# Elastic constant C33, elastic constant C13 and band gap for a set of crystals of three elements

For 9 crystals of three elements, the elastic constant C33, elastic constant C13 and band gap were calculated with PBEsol, using GPAW. The values are collected below.

| crystal | structure | C33 (GPa) | C13 (GPa) | band gap (eV) |
|---|---|---|---|---|
| Cs2RbI3 | I4/mmm | 26 | 2.63 | 3.8 |
| Na2HCl | R-3m | 45 | 13.73 | 3.9 |
| Tl2BrCl | R-3m | 26 | 20.47 | 1.9 |
| CaMoSe4 | I4_1/a | 42 | 29.64 | 0.0 |
| MgZnSe2 | P6_3mc | 98 | 35.87 | 1.6 |
| ZnSnSb2 | I-42d | 71 | 36.72 | 0.0 |
| SrPt2O6 | P-31m | 93 | 61.73 | 0.0 |
| ScAlP2 | P-4m2 | 114 | 63.73 | 0.9 |
| AlGaAu | P4mm | 203 | 84.56 | 0.0 |

As a tendency, the crystals with the larger band gaps are those with the lower elastic constants C13, with some exceptions. One case against the tendency: ScAlP2 has a band gap of 0.9 eV and CaMoSe4 one of 0.0 eV, but the elastic constant C13 of ScAlP2 (63.73 GPa) is higher than that of CaMoSe4 (29.64 GPa).